Band gaps in a set of crystals that contain tellurium

This table gathers calculated band gaps for 20 crystals that contain tellurium. The calculations were done in GPAW 26.7.0 with r2SCAN. All structures used here had first been relaxed with r2SCAN+rVV10. Note for the mean atomic mass: it comes from the formula alone, not from the calculations.

<table>
<tr><th>crystal</th><th>band gap (eV)</th><th>mean atomic mass (u)</th></tr>
<tr><td>ReTe2 (P6_3/mmc)</td><td>0.000</td><td>147.14</td></tr>
<tr><td>MgSnTeSe (P-6m2)</td><td>0.000</td><td>87.40</td></tr>
<tr><td>Mo4TeSe3S4 (Pm)</td><td>0.891</td><td>73.05</td></tr>
<tr><td>WTe2 (P6_3/mmc)</td><td>0.991</td><td>146.35</td></tr>
<tr><td>GeTe (wurtzite)</td><td>0.341</td><td>100.11</td></tr>
<tr><td>HfMoTeSe3 (P3m1)</td><td>0.000</td><td>106.49</td></tr>
<tr><td>ZrMoTeSe3 (P3m1)</td><td>0.000</td><td>91.95</td></tr>
<tr><td>GaIn7TeSe7 (P3m1)</td><td>0.595</td><td>97.12</td></tr>
<tr><td>ScGe2SbTe5 (P3m1)</td><td>0.420</td><td>105.55</td></tr>
<tr><td>Mo2Te2SeS (P-6m2)</td><td>0.000</td><td>93.02</td></tr>
<tr><td>Sn2TeSe (Pmn2_1)</td><td>0.571</td><td>111.00</td></tr>
<tr><td>SiTe2 (CdI2 type)</td><td>0.000</td><td>94.43</td></tr>
<tr><td>MoTeSe (Cm)</td><td>0.805</td><td>100.84</td></tr>
<tr><td>MoTe2 (P6_3/mmc)</td><td>0.880</td><td>117.05</td></tr>
<tr><td>Cd2TeSe (P4/nmm)</td><td>0.000</td><td>107.85</td></tr>
<tr><td>Ge4Te3Se (Pm)</td><td>0.343</td><td>94.04</td></tr>
<tr><td>ReWTe4 (P-6m2)</td><td>0.000</td><td>146.74</td></tr>
<tr><td>W4TeSe3S4 (Pm)</td><td>1.047</td><td>102.34</td></tr>
<tr><td>WMo3Te8 (Pmm2)</td><td>0.907</td><td>124.37</td></tr>
<tr><td>Ge2TeSe (P2_1/m)</td><td>0.353</td><td>87.96</td></tr>
</table>

The mean atomic mass is almost identical for ReTe2 and WTe2, 147.14 u against 146.35 u, yet their band gaps differ clearly, 0.000 eV against 0.991 eV. We see no clear link between the mean atomic mass and the band gap among these crystals. Averaged over the 4 crystals that contain tungsten, the band gap is 0.736 eV. For the rest it is 0.325 eV.